This table gives the band gap and formation energy of 19 crystals that contain magnesium. The figures were calculated, using PBEsol within Quantum ESPRESSO 7.5. Unlike the other columns, the mean atomic mass is fixed by the formula and was not computed.

| crystal | band gap (eV) | formation energy (eV/atom) | mean atomic mass (u) |
|---|---|---|---|
| MgGa6Ir6 (P6/mmm) | 0.0 | -0.2697 | 122.8 |
| MgHgTeSe (P3m1) | 0.0 | -0.5231 | 107.9 |
| MgCd4Te3Se2 (R3m) | 0.2 | -0.5273 | 101.5 |
| MgCdTeSe (Pmm2) | 1.1 | -0.7218 | 85.8 |
| SrMg2Tl (P4/mmm) | 0.0 | -0.0978 | 85.2 |
| BaMgGe (P4/nmm) | 0.0 | -0.5688 | 78.1 |
| Mg2CuAuSi2 (F222) | 0.0 | -0.0375 | 60.9 |
| Mg5ZnCdSe7 (Imm2) | 0.3 | -1.0122 | 60.9 |
| Mg3Zn2Se5 (Immm) | 0.4 | -0.9026 | 59.9 |
| Mg3Cu8Pd (P-4m2) | 0.0 | -0.1573 | 57.3 |
| Mg4TeSe2S (I-42m) | 2.4 | -1.1524 | 51.9 |
| Mg2SnSe2O2 (Cm) | 0.2 | -1.3652 | 51.0 |
| Na2Mg2SbAs (Pccm) | 1.0 | -0.5611 | 48.5 |
| Sr4MgZr3O10 (I-4m2) | 0.0 | -2.9454 | 44.9 |
| MgRh2O4 (spinel) | 1.1 | -1.3151 | 42.0 |
| MgGa2O4 (Imma) | 2.7 | -2.2169 | 32.5 |
| Mg8Si3Ge (Pm-3m) | 0.0 | -0.1880 | 29.3 |
| MgZnSiGeO6 (R3) | 3.6 | -2.2505 | 28.6 |
| Mg2SiO4 (Pbam) | 4.6 | -2.7813 | 20.1 |

- The highest formation energy in the table belongs to Mg2CuAuSi2, at -0.0375 eV/atom, and the lowest to Sr4MgZr3O10, at -2.9454 eV/atom.
- There is a tendency, rather than a strict rule, for a larger band gap to accompany a lower formation energy.
- One case running against this is MgCdTeSe, whose band gap (1.1 eV) exceeds that of Sr4MgZr3O10 (0.0 eV) while its formation energy (-0.7218 eV/atom) is higher than that of Sr4MgZr3O10 (-2.9454 eV/atom).
- If we separate out the 6 crystals that contain oxygen, their mean formation energy comes to -2.1457 eV/atom, compared with -0.5169 eV/atom for the rest.

With PBEsol, calculated band gaps tend to fall below the measured values.